Using UPET and PET-OMAD-S, the density, Poisson's ratio, bulk modulus and Debye temperature were calculated for 15 crystals of four elements. The results are tabulated below.

| crystal | structure | density (g/cm³) | Poisson's ratio | bulk modulus (GPa) | elastic Debye temperature (K) |
|---|---|---|---|---|---|
| Sr2InTlCd4 | R-3m | 7.62 | 0.384 | 36 | 124 |
| MgZnCd8Se10 | Pm | 5.40 | 0.366 | 51 | 186 |
| Pd4Ge2SnPb | Cc | 10.47 | 0.354 | 116 | 243 |
| Li2CuPS4 | I-4 | 2.70 | 0.330 | 47 | 328 |
| CsKPtC2 | P2/c | 5.06 | 0.305 | 40 | 212 |
| GaIn5As3P3 | Cm | 5.15 | 0.295 | 60 | 264 |
| AlTlAsP | R3m | 5.63 | 0.293 | 61 | 259 |
| Al3In2Sb2P3 | Cm | 4.20 | 0.289 | 61 | 302 |
| GaInHgTe4 | I-4 | 6.55 | 0.282 | 29 | 157 |
| LuYCo6B4 | P6/mmm | 8.81 | 0.273 | 211 | 544 |
| Sc2Ga2InN5 | C2/m | 6.37 | 0.265 | 194 | 619 |
| SrCaCd4As4 | C2/m | 6.00 | 0.263 | 51 | 251 |
| Ti3VWC5 | R3m | 7.49 | 0.257 | 275 | 716 |
| HfAlWC | P-6m2 | 11.58 | 0.241 | 170 | 412 |
| SrGaGeH | P3m1 | 5.17 | 0.225 | 49 | 314 |

- The Poisson's ratio is highest for Sr2InTlCd4 and lowest for SrGaGeH, with values of 0.384 and 0.225 respectively.
- In general, the Debye temperature falls as the Poisson's ratio rises, though not in every case.
- One departure concerns Li2CuPS4 and GaInHgTe4. The Poisson's ratio is 0.330 for Li2CuPS4 and 0.282 for GaInHgTe4, while the Debye temperature is 328 K and 157 K respectively, so the Debye temperature of Li2CuPS4 is higher despite the higher Poisson's ratio.